## Mean nearest-neighbour distance, surface energy, ionisation energy and minimum direct gap of films with (001) faces

We calculate the mean nearest-neighbour distance, surface energy, ionisation energy and minimum direct gap of 11 films with (001) faces with r2SCAN in the unnamed code, and the following table reports the results.

```
crystal          crystal structure    film  mean nearest-neighbour distance (Å)  surface energy (J/m²)  ionisation energy (eV)  minimum direct gap (eV)
LiNbO3(001)                   C2/c  19.6 Å                               1.8952                   2.31                     6.5                     3.20
SnO2(001)                     Pbcn   7.9 Å                               2.0128                   1.73                     7.5                     1.18
GaInO3(001)                   C2/m  11.8 Å                               1.8887                   1.58                     6.8                     1.13
Al2Ga2GeO8(001)               C2/m   7.6 Å                               1.8107                   1.44                     7.0                     2.02
TaGaO4(001)                   P2/c   5.0 Å                               1.8571                   1.41                     7.3                     3.45
TaInO4(001)                   P2/c   5.2 Å                               1.9046                   1.41                     7.2                     3.40
ScN(001)                 rock salt  11.3 Å                               2.1983                   1.37                     3.7                     0.39
ZrSeO(001)                   P2_13  11.6 Å                               2.2266                   1.27                     4.7                     1.97
CdO(001)                 rock salt   4.7 Å                               2.3369                   0.77                     5.0                     1.83
BaO(001)                 rock salt  13.7 Å                               2.6543                   0.41                     3.2                     2.57
PbSe(001)                rock salt  12.5 Å                               2.8551                   0.21                     4.6                     1.38
```

- Crystals with a larger mean nearest-neighbour distance mostly have a lower surface energy.
- Compare SnO2(001) with TaGaO4(001). The mean nearest-neighbour distance of SnO2(001) is larger (2.0128 Å against 1.8571 Å), while its surface energy is higher (1.73 J/m² against 1.41 J/m²).
- For LiNbO3(001) the mean nearest-neighbour distance is 1.8952 Å, for TaInO4(001) it is 1.9046 Å, almost the same. The surface energy, in contrast, differs clearly: 2.31 J/m² and 1.41 J/m².
- For the surface energy, LiNbO3(001) marks the upper end of the table at 2.31 J/m², and PbSe(001) marks the lower end at 0.21 J/m².